**Calculated volume per atom and band gap for crystals that contain tellurium**

For 7 crystals that contain tellurium I calculated the volume per atom and band gap with PBE+D3(BJ), using CP2K 2026.2, and collected the results in the table below. Only the mean atomic mass is not a result of the calculations, since it is just the formula weight divided by the number of atoms.

| crystal | structure | mean atomic mass (u) | volume per atom (Å³) | band gap (eV) |
|---|---|---|---|---|
| Cd6TeSe2S3 | P4/mmm | 88.02 | 22.554 | 0.00 |
| Sb2TeSe2 | R-3m | 105.81 | 28.099 | 0.00 |
| Mg2SnTe3 | Immm | 91.69 | 28.320 | 0.00 |
| Sb2Te2S | P3m1 | 106.16 | 28.794 | 0.00 |
| CdPbTeSe | Amm2 | 131.55 | 29.146 | 0.00 |
| InTe | NiAs type | 121.21 | 30.040 | 0.00 |
| MgHg5Te3Se3 | P3m1 | 137.25 | 32.239 | 0.00 |

Of all the entries, Cd6TeSe2S3 has the smallest volume per atom (22.554 Å³), while MgHg5Te3Se3 has the largest (32.239 Å³). On the whole, volume per atom and mean atomic mass rise together here. Where the volume per atom is larger, the mean atomic mass is usually higher as well.

Compare Mg2SnTe3 with Sb2TeSe2. Although Mg2SnTe3 has the larger volume per atom, 28.320 Å³ against 28.099 Å³, its mean atomic mass of 91.69 u is lower than that of Sb2TeSe2, 105.81 u. Compare Sb2Te2S and CdPbTeSe. Their volume per atom is almost equal, 28.794 Å³ and 29.146 Å³, while the mean atomic mass is 106.16 u for Sb2Te2S and 131.55 u for CdPbTeSe.

Keep in mind that PBE+D3(BJ) tends to give band gaps below the measured values.